# Crystals with the diamond structure: calculated density and lattice parameter a

For 10 crystals with the diamond structure, the density and lattice parameter a were calculated with VASP 6.6.1 at the revPBE level. The results are given in the table.

```
crystal  density (g/cm³)  a (Å)
Te                     4  7.254
Hg                     8  7.038
Cd                     5  6.884
Nb                     6  5.949
Ge                     5  5.799
Rh                     8  5.550
Ru                     8  5.480
Cu                     5  5.426
V                      4  5.374
Ni                     6  5.143
```

The largest lattice parameter a in the table is found for Te (7.254 Å), and the smallest for Ni (5.143 Å). Within this table, the lattice parameter a shows no recognisable trend with the density.